In this example, Quantum ESPRESSO and TPSS were used to calculate the band gaps for 9 crystals of space group Cmcm, and the results are collected in the table below. For the geometry, the structures were taken as relaxed earlier with r2SCAN. The mean atomic mass in the table is not a calculated result. It follows directly from the chemical formula.

```
crystal     mean atomic mass (u)  band gap (eV)
NaBBr4                     58.90           4.62
WO3                        57.96           1.49
La3NbO7                    56.51           3.09
Ag2S                       82.60           1.27
CsAg2BrCl2                 83.24           2.44
NaCuO2                     29.63           0.52
CsCuCl2                    66.84           2.22
CsAu2Cl3                  105.53           2.01
CsAg2Br3                   98.06           2.38
```

In this set of crystals, the mean atomic mass does not tell us much about the band gap. The two show no clear connection. Looking down the column, NaBBr4 has the largest band gap in the table (4.62 eV), while NaCuO2 has the smallest (0.52 eV). Of the crystals listed, 3 contain bromine. Their mean band gap is 3.15 eV, while the others have a mean of 1.77 eV. Compare NaBBr4 and WO3: their mean atomic mass is nearly the same (58.90 u and 57.96 u), but their band gap differs clearly (4.62 eV and 1.49 eV).